# Calculated Young's modulus, maximum zone-centre phonon frequency without LO shift and minimum optical phonon frequency for crystals of space group Pmm2 that contain arsenic

Listed below are the Young's modulus, maximum zone-centre phonon frequency without LO shift and minimum optical phonon frequency of 10 crystals of space group Pmm2 that contain arsenic. The values were calculated with UPET 0.3.1 at the PET-OMat-S level. Unlike the other quantities, the mean atomic mass is fixed by the chemical formula and requires no calculation.

| crystal | Young's modulus (GPa) | mean atomic mass (u) | max. phonon at Γ, no LO shift (cm⁻¹) | min. optical phonon at Γ (cm⁻¹) |
|---|---|---|---|---|
| Al3BAsP3 | 128.49 | 32 | 618.70 | 83.30 |
| In2B2SbAs2P | 86.38 | 69 | 538.45 | 46.20 |
| Ga5BSb5As | 63.21 | 87 | 467.45 | 27.36 |
| Ga4SbAs2P | 91.11 | 73 | 331.76 | 57.66 |
| Ga3In3As5P | 76.42 | 80 | 311.40 | 42.70 |
| Ga2In2SbAs2P | 73.11 | 84 | 300.33 | 49.85 |
| In4SbAs2P | 62.99 | 95 | 284.91 | 41.73 |
| InTlAsP | 61.45 | 106 | 273.87 | 42.18 |
| HfTiCuAs3 | 107.09 | 86 | 248.62 | 65.20 |
| TaNb3Sb2As2 | 181.08 | 107 | 246.10 | 56.29 |

- Among the crystals listed, TaNb3Sb2As2 exhibits the highest Young's modulus, at 181.08 GPa, while InTlAsP exhibits the lowest, at 61.45 GPa.
- As a general tendency, crystals whose minimum optical phonon frequency is higher also have a higher Young's modulus.
- One counterexample is found in InTlAsP, whose minimum optical phonon frequency is higher than that of Ga5BSb5As (42.18 cm⁻¹ against 27.36 cm⁻¹) while its Young's modulus is lower (61.45 GPa against 63.21 GPa).

It is not shown by such calculations that all of these crystals can be produced, and several are known only from theory.